Table of crystals of the CdI2 type with their computed Fermi velocity and density of states near the Fermi level

For 8 crystals of the CdI2 type we calculated the Fermi velocity and density of states near the Fermi level with MS2 in GPAW, and the table collects the results. One thing to keep in mind is that the structures were relaxed with PBEsol before these calculations were done. Keep in mind that the mean atomic mass comes from the formula, not from the calculations.

| crystal | mean Fermi velocity (×10⁵ m/s) | DOS within 0.2 eV of the Fermi level (states/eV per atom) | mean atomic mass (u) |
|---|---|---|---|
| Ti2O | 4.1 | 0.3 | 37.2 |
| Ti2S | 2.4 | 0.4 | 42.6 |
| TaMo2 | 7.6 | 0.5 | 124.3 |
| NiTe2 | 5.9 | 0.5 | 104.6 |
| WMo2 | 7.8 | 0.5 | 125.2 |
| NbMo2 | 5.9 | 0.8 | 94.9 |
| Ti2N | 2.3 | 1.0 | 36.6 |
| Co2Ir | 3.4 | 1.1 | 103.4 |

If you look for a relation between the density of states near the Fermi level and the Fermi velocity here, you won't find a clear one. If you scan the density of states near the Fermi level column, the top value belongs to Co2Ir with 1.1 states/eV per atom and the bottom value to Ti2O with 0.3 states/eV per atom.